**Computed formation energy and density of crystals of three elements**

For 10 crystals of three elements I ran revTPSS calculations in VASP 6.6.1. The table gives the resulting formation energy and density. The mean atomic mass follows from the formula alone.

| crystal | structure | formation energy (eV/atom) | mean atomic mass (u) | density (g/cm³) |
|---|---|---|---|---|
| LiNbO3 | R-3 | −2.3990 | 30 | 4.3 |
| WSO6 | P4mm | −1.1523 | 39 | 5.2 |
| Ca2Ta2O7 | Fd-3m | −3.0062 | 50 | 6.4 |
| Y2CdS4 | spinel | −1.7322 | 60 | 3.9 |
| TaVN2 | P-6m2 | −1.1723 | 65 | 11.1 |
| AlGa4As5 | I-4 | −0.3387 | 68 | 4.9 |
| LaRu3Si2 | P6/mmm | −0.6500 | 83 | 8.4 |
| Ge3Te2Se | I4/mmm | −0.1331 | 92 | 6.4 |
| TaWN2 | P-3m1 | −0.5997 | 98 | 15.6 |
| Hg2TeSe | P3m1 | −0.1089 | 152 | 7.7 |

The formation energy and the mean atomic mass tend to rise together in this table. WSO6 and Y2CdS4 go against this. WSO6 has the higher formation energy (−1.1523 eV/atom against −1.7322 eV/atom), yet its mean atomic mass is lower: 39 u against 60 u.